**Change in volume per atom, distance to the site's neighbours and maximum gap near the Fermi level of point defects in crystals that contain aluminium**

For 12 point defects in crystals that contain aluminium I calculated the change in volume per atom, distance to the site's neighbours and maximum gap near the Fermi level with PBE, using GPAW. The results are in the table.

| crystal | crystal structure | defect | change in volume (%) | mean distance to neighbours (Å) | max. gap near the Fermi level (eV) |
|---|---|---|---|---|---|
| Al2S3 | R-3c | Cl-doped, cell of 30 atoms | 1.5 | 2.640 | 2.30 |
| Al2SbP | P-4m2 | Te-doped, cell of 32 atoms | −0.3 | 2.737 | 0.57 |
| AlAuC2N4 | C2/m | 25% B | −2.6 | 1.342 | 2.15 |
| Al7As6P | Imm2 | Cd-doped, cell of 28 atoms | 1.4 | 2.593 | 1.38 |
| Al5GaAs6 | P3m1 | 5% Si | −0.1 | 2.443 | 0.63 |
| AlInSbP | P3m1 | 25% Si | 0.9 | 2.547 | 0.22 |
| Al3InN4 | P3m1 | 8.33% Si | 0.1 | 1.822 | 0.80 |
| Al3InAs4 | P-43m | Si-doped, cell of 32 atoms | 0.1 | 2.481 | 1.07 |
| GaAlAs2 | C2 | 16.7% Zn | −0.4 | 2.470 | 0.92 |
| Al2Ga2Se3S3 | P1 | 11.1% Cl | 3.3 | 2.730 | 0.86 |
| Al2CdTe4 | I-4 | Pb-doped, cell of 35 atoms | 2.5 | 3.026 | 1.01 |
| Al2AsP | R3m | Ge-doped, cell of 28 atoms | 0.4 | 2.463 | 1.11 |

There was no clear trend between the maximum gap near the Fermi level and the change in volume per atom in this set.